**Crystals of space group Imma that contain tin compared by band gap, mean nearest-neighbour distance and density**

This table summarises the band gap, mean nearest-neighbour distance and density of 11 crystals of space group Imma that contain tin. The values are not measured but were calculated with LDA in CP2K. Of the quantities listed, only the mean atomic mass is independent of the calculations, since it is fixed by the formula.

```
crystal	band gap (eV)	mean atomic mass (u)	mean nearest-neighbour distance (Å)	density (g/cm³)
Sn	0.00	119	2.99	7.58
Sn4Se3S	0.00	93	2.89	6.18
AlCuSnO4	0.00	39	1.95	6.03
Sn2C	0.00	83	2.06	6.99
InCuSnO4	0.00	52	2.04	6.95
TiSnS4	0.00	49	2.43	4.01
Cd2SnO4	0.15	58	2.10	7.07
ZnCdSnO4	0.43	51	2.04	6.86
Zn2SnO4	0.93	45	2.00	6.60
Ge2SnN4	1.16	46	1.94	7.11
Mg2SnO4	2.65	33	2.01	4.83
```

Crystals with a larger mean nearest-neighbour distance tend, on the whole, to have a higher mean atomic mass as well. One departure concerns Mg2SnO4 and Ge2SnN4. With a mean nearest-neighbour distance of 2.01 Å, Mg2SnO4 exceeds Ge2SnN4 (1.94 Å), while its mean atomic mass, at 33 u, is lower than that of Ge2SnN4, at 46 u. The mean nearest-neighbour distance is largest for Sn, at 2.99 Å, and smallest for Ge2SnN4, at 1.94 Å.

The densities obtained with LDA are usually slightly too high, since the method tends to give slightly smaller volumes than measured.